**Crystals of two elements: density of states near the Fermi level and minimum optical phonon frequency**

This table lists the density of states near the Fermi level and minimum optical phonon frequency of 13 crystals of two elements. All values were calculated with LDA in SIESTA 5.4.2.

```
crystal   structure  DOS within 0.2 eV of the Fermi level (states/eV per atom)  min. optical phonon at Γ (cm⁻¹)
BaGe2     CdI2 type                                                      0.100                              109
LiAl          Fd-3m                                                      0.178                              285
WO2        P4_2/mnm                                                      0.237                              128
NiSi           Pmmn                                                      0.269                              192
NiSi2      fluorite                                                      0.287                              319
InCd3    Cu3Au type                                                      0.312                               72
ZnGa         P4/mmm                                                      0.365                               98
GeSn           C2/m                                                      0.433                               47
TaSe2     CdI2 type                                                      0.475                              157
V2N       CdI2 type                                                      0.529                              240
NbW            Cmmm                                                      0.572                              171
TiAl         P4/mmm                                                      0.900                              274
RuW          P4/mmm                                                      0.947                              149
```

RuW has the highest density of states near the Fermi level in the table, at 0.947 states/eV per atom. The lowest density of states near the Fermi level belongs to BaGe2, at 0.100 states/eV per atom. Knowing the density of states near the Fermi level of a crystal in this table tells you little about its minimum optical phonon frequency.